### On the maximum gap near the Fermi level, outward shift of the neighbours and maximum shift of a host atom of point defects in crystals that contain sulfur

The table below lists the maximum gap near the Fermi level, outward shift of the neighbours and maximum shift of a host atom of 7 point defects in crystals that contain sulfur, as they were calculated with PBE in GPAW.

| crystal | crystal structure | defect | max. gap near the Fermi level (eV) | mean outward shift of neighbours (Å) | max. shift of a host atom (Å) |
|---|---|---|---|---|---|
| ZrHf2Se3S3 | – | S vacancy (next to 1 Hf and 2 Zr), sheet, cell of 26 atoms | 1.0 | 0.3 | 0.345 |
| MnGa2S4 | I-4 | Mn-on-Ga antisite (site 1 of 2), cell of 35 atoms | 0.8 | 0.0 | 0.036 |
| Zn3CdS4 | P3m1 | S vacancy (site 2 of 4), cell of 31 atoms | 1.5 | -0.1 | 0.659 |
| WSeS | – | Se-on-S antisite, sheet, cell of 36 atoms | 1.7 | 0.0 | 0.047 |
| WS2 | – | W vacancy, sheet, cell of 35 atoms | 0.7 | 0.1 | 0.077 |
| ZnS | P6_3mc | S vacancy (site 2 of 3), cell of 35 atoms | 1.8 | -0.2 | 0.775 |
| Ge2SeS | – | S-on-Se antisite, sheet, cell of 32 atoms | 1.4 | -0.1 | 0.104 |

In most cases, a crystal with a larger outward shift of the neighbours than another had a smaller maximum gap near the Fermi level. One exception was the Se-on-S antisite in WSeS: its outward shift of the neighbours was larger than that of the S-on-Se antisite in Ge2SeS (0.0 Å against -0.1 Å), yet its maximum gap near the Fermi level, 1.7 eV, was larger than the 1.4 eV of the S-on-Se antisite in Ge2SeS.